Minimum direct gap, ionisation energy, mean nearest-neighbour distance and surface energy of films with (11-20) faces

Listed here are 17 films with (11-20) faces together with their minimum direct gap, ionisation energy, mean nearest-neighbour distance and surface energy. The values come from PBEsol calculations run in the unnamed code.

| crystal | crystal structure | film | minimum direct gap (eV) | ionisation energy (eV) | mean nearest-neighbour distance (Å) | surface energy (J/m²) |
|---|---|---|---|---|---|---|
| Y3AlN4(11-20) | R-3m | 8.3 Å | 0.52 | 3.0 | 2.1679 | 2.1 |
| Hf2CN4(11-20) | P-3m1 | 8.8 Å | 2.05 | 5.0 | 1.6978 | 1.5 |
| NaAlO2(11-20) | R-3m | 5.7 Å | 3.65 | 5.6 | 1.9312 | 1.4 |
| MgTiO3(11-20) | R3c | 5.1 Å | 3.39 | 6.7 | 1.8527 | 1.3 |
| Y2ZnNiO6(11-20) | R-3 | 5.4 Å | 0.30 | 6.1 | 1.9341 | 1.1 |
| Sr2ScBiO6(11-20) | R-3 | 8.7 Å | 1.16 | 6.0 | 2.1021 | 1.1 |
| Ca2NCl(11-20) | R-3m | 5.4 Å | 0.76 | 2.8 | 2.4055 | 1.1 |
| InAgO2(11-20) | R-3m | 9.8 Å | 0.45 | 5.1 | 2.0673 | 0.9 |
| La2O3(11-20) | P-3m1 | 3.9 Å | 3.12 | 4.1 | 2.2315 | 0.9 |
| Al2GaAs3(11-20) | P3m1 | 10.0 Å | 1.00 | 5.2 | 2.4379 | 0.8 |
| ZnCdO2(11-20) | P3m1 | 16.8 Å | 0.42 | 5.7 | 1.9936 | 0.7 |
| In3AsP2(11-20) | P3m1 | 10.5 Å | 0.94 | 5.1 | 2.5447 | 0.6 |
| ZnAl4As4Se(11-20) | R3m | 4.0 Å | 1.99 | 5.6 | 2.3814 | 0.6 |
| Al2GaSb3(11-20) | P3m1 | 4.3 Å | 1.36 | 5.0 | 2.6110 | 0.5 |
| Ga3In2Sb5(11-20) | R3m | 8.9 Å | 0.88 | 4.6 | 2.6894 | 0.5 |
| HgCdTe2(11-20) | P3m1 | 9.2 Å | 1.17 | 5.2 | 2.7607 | 0.2 |
| AgBr(11-20) | wurtzite | 17.4 Å | 1.31 | 6.1 | 2.6099 | 0.1 |

As a rule, the mean nearest-neighbour distance is smaller where the surface energy is higher, though the trend is not strict. The trend does not hold for Ca2NCl(11-20) and ZnCdO2(11-20). Although Ca2NCl(11-20) has a higher surface energy (1.1 J/m² versus 0.7 J/m²), its mean nearest-neighbour distance is larger, at 2.4055 Å compared with 1.9936 Å. Y3AlN4(11-20) and Y2ZnNiO6(11-20) likewise depart from the pattern. The surface energy is higher for Y3AlN4(11-20) (2.1 J/m²) than for Y2ZnNiO6(11-20) (1.1 J/m²), whereas the mean nearest-neighbour distance is larger for Y3AlN4(11-20) (2.1679 Å) than for Y2ZnNiO6(11-20) (1.9341 Å).